# Minimum direct gap, ionisation energy and electron affinity computed for sheets that contain tungsten

We calculated the minimum direct gap, ionisation energy and electron affinity of 8 sheets that contain tungsten with PBE0@PBE, using GPAW. The results are listed below. The geometries used here come from earlier relaxations with rev-vdW-DF2.

| crystal | form | minimum direct gap (eV) | ionisation energy (eV) | electron affinity (eV) |
|---|---|---|---|---|
| WMoTe2Se2 | single layer | 2.40 | 5.39 | 2.995 |
| WTe2 | 2 layers | 2.26 | 5.16 | 3.093 |
| WMoTe4 | single layer | 2.26 | 5.26 | 3.001 |
| WO2 | turned 180°, O over O | 3.16 | 6.97 | 4.229 |
| WS2 | single layer | 3.06 | 6.28 | 3.213 |
| WMoS4 | 2 layers | 2.86 | 6.02 | 3.490 |
| W2SeS3 | 2 layers | 2.88 | 5.50 | 3.009 |
| WSe2 | 4 layers | 2.84 | 5.44 | 3.242 |

Crystals with a larger electron affinity mostly have a higher ionisation energy as well. WTe2 and WMoTe2Se2 run counter to this tendency. The electron affinity of WTe2 (3.093 eV) exceeds that of WMoTe2Se2 (2.995 eV), whereas the ionisation energy of WTe2 (5.16 eV) is lower than that of WMoTe2Se2 (5.39 eV).